Films with (100) faces that contain oxygen: mean nearest-neighbour distance, surface energy and electron affinity

The table lists mean nearest-neighbour distance, surface energy and electron affinity for 17 films with (100) faces that contain oxygen. All values were calculated with r2SCAN in the unnamed plane-wave code.

```
crystal	crystal structure	film	mean nearest-neighbour distance (Å)	surface energy (J/m²)	electron affinity (eV)
HfGeO4(100)	Cmmm	16.5 Å	1.9065	1.15	6.48
GeO2(100)	rutile	4.4 Å	1.8097	1.14	5.64
SnSiO4(100)	P-42_1m	6.8 Å	1.7361	1.12	5.18
TiO2(100)	P2_1/c	4.7 Å	1.8342	1.16	5.15
Mg3Zn2O5(100)	C2/m	12.9 Å	2.0009	2.86	5.01
SiGeO4(100)	Cmmm	9.2 Å	1.7634	1.46	4.74
CaRuO3(100)	Pnma	5.5 Å	1.9704	1.39	4.30
SiO2(100)	rutile	6.4 Å	1.7194	1.33	3.55
HfO2(100)	P2_1/c	5.0 Å	1.9891	1.78	3.48
ThAgPO(100)	P4/nmm	9.9 Å	2.4379	1.52	3.09
Sr2HfSnO6(100)	I4/m	11.5 Å	2.1177	1.38	2.99
CdSn2O3(100)	C2/m	9.1 Å	2.1254	0.60	2.83
Na3VO4(100)	I-42m	12.5 Å	1.9059	0.85	2.67
Hf2N2O(100)	C2/m	11.1 Å	2.0784	1.80	2.66
ZrO2(100)	P4_2/nmc	3.6 Å	1.9878	1.04	2.36
Sr3SiO(100)	Pnma	7.1 Å	2.5969	0.60	1.67
CsRbO2(100)	Imm2	8.4 Å	2.1393	0.40	0.55
```

As a rule, the mean nearest-neighbour distance is smaller in crystals whose electron affinity is larger. Compare HfGeO4(100) with SiO2(100). The electron affinity is 6.48 eV for HfGeO4(100) and 3.55 eV for SiO2(100), so it is larger for HfGeO4(100). The mean nearest-neighbour distance is 1.9065 Å for HfGeO4(100) and 1.7194 Å for SiO2(100), which is larger for HfGeO4(100). Consider the 3 crystals that contain germanium. Their electron affinity averages 5.62 eV. The remaining crystals average 3.25 eV. The largest electron affinity in the table is that of HfGeO4(100), 6.48 eV. The smallest is that of CsRbO2(100), 0.55 eV.